### Longitudinal speed of sound, effective electron mass and mean nearest-neighbour distance across crystals that contain oxygen

Let's start with the table. It has 10 crystals that contain oxygen, and the longitudinal speed of sound, effective electron mass and mean nearest-neighbour distance for each come from calculations with PBE in CP2K.

```
crystal           structure  longitudinal speed of sound (km/s)  electron mass (mₑ)  mean nearest-neighbour distance (Å)
AlAsO4                  I-4                                4.20               0.641                                1.719
GeSnO4                F-43m                                6.11               0.269                                1.771
Ca2WSeO8                I-4                                4.96               1.364                                1.866
HfGe2SnO8              C222                                6.01               0.323                                1.958
Mg2HfGeO6                R3                                6.51               0.431                                1.984
SrTiO3     cubic perovskite                                7.99               0.566                                2.138
BaSrZr2O6             I-42m                                6.80               0.673                                2.248
BaSnO3     cubic perovskite                                5.91               0.110                                2.276
BaZrO3     cubic perovskite                                6.71               0.481                                2.300
Cs6I4O                 R-3c                                1.97               0.333                                3.336
```

Knowing the longitudinal speed of sound of a crystal in this table doesn't really tell you much about its effective electron mass. Among these crystals, SrTiO3 has the highest longitudinal speed of sound, 7.99 km/s, while Cs6I4O has the lowest, 1.97 km/s.

Some of these crystals exist only on paper, and calculations like these cannot tell us which of them can be made.